## Volume per atom, density and band gap of crystals of space group Imm2 that contain sulfur

We ran r2SCAN calculations in VASP 6.6.1 on 11 crystals of space group Imm2 that contain sulfur, and what you see in the table are the resulting volume per atom, density and band gap. You get the mean atomic mass straight from the formula, so it isn't a calculated result.

| crystal | volume per atom (Å³) | density (g/cm³) | band gap (eV) | mean atomic mass (u) |
|---|---|---|---|---|
| Ti2SeS | 16.02 | 5.357 | 0.000 | 51.7 |
| Cu2GeS3 | 18.29 | 4.477 | 0.000 | 49.3 |
| ZrHfS | 19.83 | 8.422 | 0.000 | 100.6 |
| Zn2BeTeS2 | 20.51 | 4.473 | 1.867 | 55.2 |
| Na2Bi2S3O | 21.57 | 5.545 | 0.277 | 72.0 |
| Zn5TeSeS3 | 21.83 | 4.790 | 1.628 | 63.0 |
| Zn5TeSe3S | 23.16 | 5.187 | 1.601 | 72.3 |
| ZnCd4Se2S3 | 25.39 | 5.030 | 1.212 | 76.9 |
| Mg5TeSe3S | 26.77 | 3.214 | 2.394 | 51.8 |
| Cd5TeSeS3 | 27.91 | 5.145 | 0.935 | 86.5 |
| Hg5TeSeS3 | 28.61 | 7.579 | 0.000 | 130.6 |

In the series Zn5TeSeS3 1.628 eV, Cd5TeSeS3 0.935 eV, Hg5TeSeS3 0.000 eV, one element is swapped for the next one down its group, and the band gap decreases at each step. If you sort by density, the band gap mostly goes down, so a higher density tends to come with a smaller band gap. Not every crystal fits, though. Zn5TeSe3S has a density of 5.187 g/cm³ against 4.477 g/cm³ for Cu2GeS3, but its band gap, at 1.601 eV, is larger than the 0.000 eV of Cu2GeS3. For Cu2GeS3 and Zn2BeTeS2 the density hardly differs (4.477 g/cm³ and 4.473 g/cm³), while the band gap clearly does (0.000 eV and 1.867 eV). Averaged over the 6 crystals that contain tellurium, the band gap is 1.404 eV, while the others come to 0.298 eV.